Calculated volume per atom, formation energy and density of crystals that contain titanium

For 12 crystals that contain titanium, the table gives the volume per atom, formation energy and density as calculated with PBE in VASP 6.6.1. The mean atomic mass is not a result of the calculations but follows directly from the formula. Not all of the crystals considered here are known to be obtainable, since calculations of this kind cannot decide the question, and some exist only on paper.

| crystal | structure | volume per atom (Å³) | formation energy (eV/atom) | density (g/cm³) | mean atomic mass (u) |
|---|---|---|---|---|---|
| Hf5Ti3C4 | P3m1 | 14.98 | -0.6345 | 10.01 | 90 |
| Zr2HfTiSe8 | P-42m | 23.60 | -1.0038 | 6.10 | 87 |
| TiPd | Pmma | 15.72 | -0.5370 | 8.15 | 77 |
| HfTiMo2Si4 | Pmm2 | 15.70 | -0.3366 | 7.01 | 66 |
| Ti2TaMoSi4 | Pmm2 | 15.14 | -0.3792 | 6.65 | 61 |
| HfTiSi4 | P2/c | 15.20 | -0.5209 | 6.17 | 56 |
| HfTi2N3 | C2/m | 10.37 | -1.7253 | 8.44 | 53 |
| Ti2Ni2SiGe | P2_1/m | 13.63 | -0.7624 | 6.37 | 52 |
| TiTaAl6 | P4/mmm | 15.94 | -0.3646 | 5.09 | 49 |
| BaCaTi2O6 | Amm2 | 12.70 | -3.1200 | 4.83 | 37 |
| TiMn3O6 | R3 | 10.53 | -2.0509 | 4.87 | 31 |
| Sc5TiN6 | P-3m1 | 11.14 | -1.8880 | 4.43 | 30 |

A larger volume per atom is, for the most part, accompanied by a higher formation energy. Zr2HfTiSe8 and Ti2TaMoSi4 go against this tendency: Zr2HfTiSe8 has the larger volume per atom of the two (23.60 Å³ against 15.14 Å³), yet its formation energy, -1.0038 eV/atom, is lower than that of Ti2TaMoSi4, -0.3792 eV/atom. No crystal here exceeds Zr2HfTiSe8 in volume per atom, and none falls below HfTi2N3.